# Results: change in volume per atom, maximum gap near the Fermi level and distance to the site's neighbours of point defects in crystals that contain nitrogen

Calculated values of change in volume per atom, maximum gap near the Fermi level and distance to the site's neighbours are given for 9 point defects in crystals that contain nitrogen. All calculations were carried out in the unnamed plane-wave code at the PBE level.

| crystal | crystal structure | defect | change in volume (%) | max. gap near the Fermi level (eV) | mean distance to neighbours (Å) |
|---|---|---|---|---|---|
| AlN | wurtzite | C-doped, cell of 48 atoms | 0.734 | 3.26 | 1.970 |
| AlGa5N6 | Cm | In-doped, cell of 48 atoms | 1.387 | 1.87 | 2.124 |
| Li2PNO6 | R32 | Mg-doped, cell of 40 atoms | -1.038 | 2.69 | 2.128 |
| Zr3Hf3N4O6 | Cm | C-doped, cell of 32 atoms | 0.620 | 2.02 | 2.183 |
| Sc2InN3 | Immm | 10% Zr | 0.522 | 1.11 | 2.256 |
| ScAl2In3N6 | P31m | Hg-doped, cell of 36 atoms | 0.424 | 0.84 | 2.267 |
| Y2ScAlN4 | R-3m | O-doped, cell of 32 atoms | -0.216 | 0.39 | 2.356 |
| Li3N | P6/mmm | Se-doped, +1% biaxial strain in the (0001) plane, cell of 32 atoms | 4.656 | 0.79 | 2.358 |
| LaY4N5 | R-3m | O-doped, cell of 30 atoms | -0.474 | 0.30 | 2.513 |

When the crystals are compared in pairs, the one with the larger maximum gap near the Fermi level usually has the smaller distance to the site's neighbours. A counterexample is Mg-doped Li2PNO6, whose maximum gap near the Fermi level (2.69 eV) is larger than that of In-doped AlGa5N6 (1.87 eV) but whose distance to the site's neighbours (2.128 Å) is larger than the value for In-doped AlGa5N6 (2.124 Å).

Averaged over the 3 crystals that contain scandium, the maximum gap near the Fermi level is 0.78 eV. For the remaining crystals the mean is 1.82 eV. The smallest maximum gap near the Fermi level was calculated for O-doped LaY4N5, 0.30 eV, whereas C-doped AlN reaches the largest maximum gap near the Fermi level in the set, 3.26 eV.